# Debye temperature and Poisson's ratio across a set of crystals of space group P2_1/m

None of the values in this table are measured. The Debye temperature and Poisson's ratio of these 10 crystals of space group P2_1/m come from MACE-MPA-0 calculations carried out in MACE.

```json
[
  {"crystal": "BeAl2O4", "elastic Debye temperature (K)": 741, "Poisson's ratio": 0.31},
  {"crystal": "MnCrO4", "elastic Debye temperature (K)": 532, "Poisson's ratio": 0.27},
  {"crystal": "Ni2SiGe", "elastic Debye temperature (K)": 435, "Poisson's ratio": 0.31},
  {"crystal": "ZrHfCoP", "elastic Debye temperature (K)": 353, "Poisson's ratio": 0.30},
  {"crystal": "PdPtSi2", "elastic Debye temperature (K)": 348, "Poisson's ratio": 0.32},
  {"crystal": "Pd2SiGe", "elastic Debye temperature (K)": 326, "Poisson's ratio": 0.32},
  {"crystal": "NiPtSiGe", "elastic Debye temperature (K)": 324, "Poisson's ratio": 0.33},
  {"crystal": "ZrHfPtP", "elastic Debye temperature (K)": 301, "Poisson's ratio": 0.32},
  {"crystal": "Pt2SiGe", "elastic Debye temperature (K)": 279, "Poisson's ratio": 0.35},
  {"crystal": "CuAg", "elastic Debye temperature (K)": 243, "Poisson's ratio": 0.36}
]
```

A higher Debye temperature usually goes with a lower Poisson's ratio in this table. This is a tendency, and it has exceptions. A counterexample is BeAl2O4, which has a higher Debye temperature than ZrHfCoP (741 K against 353 K) and still a Poisson's ratio that is higher (0.31 against 0.30). Consider Ni2SiGe 0.31, Pd2SiGe 0.32, Pt2SiGe 0.35. One element is replaced by the next one down its group each time, and each time the Poisson's ratio goes up.